Here are calculated values for 14 films that contain palladium, covering mean nearest-neighbour distance and surface energy, obtained with PET-OMAD-S using UPET.

| crystal | crystal structure | film | mean nearest-neighbour distance (Å) | surface energy (J/m²) |
|---|---|---|---|---|
| PdSn4(110) | Ccce | 11.2 Å | 2.7022 | 0.652 |
| Pd2PtBi3(11-20) | R-3c | 7.4 Å | 2.7617 | 0.670 |
| Ag2PdSn(11-20) | P3m1 | 9.2 Å | 2.6786 | 0.712 |
| PdSeS(010) | Pca2_1 | 17.1 Å | 2.2725 | 0.812 |
| ZnAl4Ag2Pd(010) | Amm2 | 5.9 Å | 2.5284 | 0.985 |
| PdSn(001) | Pnma | 9.4 Å | 2.6513 | 1.010 |
| InPd2(100) | Pnma | 5.6 Å | 2.6744 | 1.351 |
| Pd2SiGe(100) | Pmn2_1 | 6.9 Å | 2.4097 | 1.379 |
| PdSi(001) | Pnma | 9.1 Å | 2.4184 | 1.672 |
| NiPdGe(100) | P4/nmm | 7.3 Å | 2.3858 | 1.685 |
| CoPdO2(11-20) | R-3m | 8.4 Å | 1.8749 | 1.717 |
| PdPtGe2(010) | Pmc2_1 | 12.3 Å | 2.4630 | 1.726 |
| Pd2Ir2SiGe(11-20) | P3m1 | 4.1 Å | 2.4052 | 1.808 |
| PdPtSi2(010) | Pmc2_1 | 18.3 Å | 2.4059 | 2.120 |

PdPtSi2(010) has the highest surface energy in the table at 2.120 J/m², while PdSn4(110) has the lowest at 0.652 J/m². There is a general tendency for the surface energy to be lower where the mean nearest-neighbour distance is larger, with some exceptions. One pair that goes against the trend is PdPtGe2(010) and PdSeS(010). The mean nearest-neighbour distance is 2.4630 Å for PdPtGe2(010) and 2.2725 Å for PdSeS(010), while the surface energy is 1.726 J/m² and 0.812 J/m², so the surface energy of PdPtGe2(010) is higher despite its larger mean nearest-neighbour distance. Despite a very similar mean nearest-neighbour distance, 2.7022 Å and 2.6744 Å, the surface energy of PdSn4(110) (0.652 J/m²) is clearly different from that of InPd2(100) (1.351 J/m²). Taking only the 3 crystals that contain tin, the average surface energy is 0.791 J/m², compared with 1.448 J/m² for those that do not.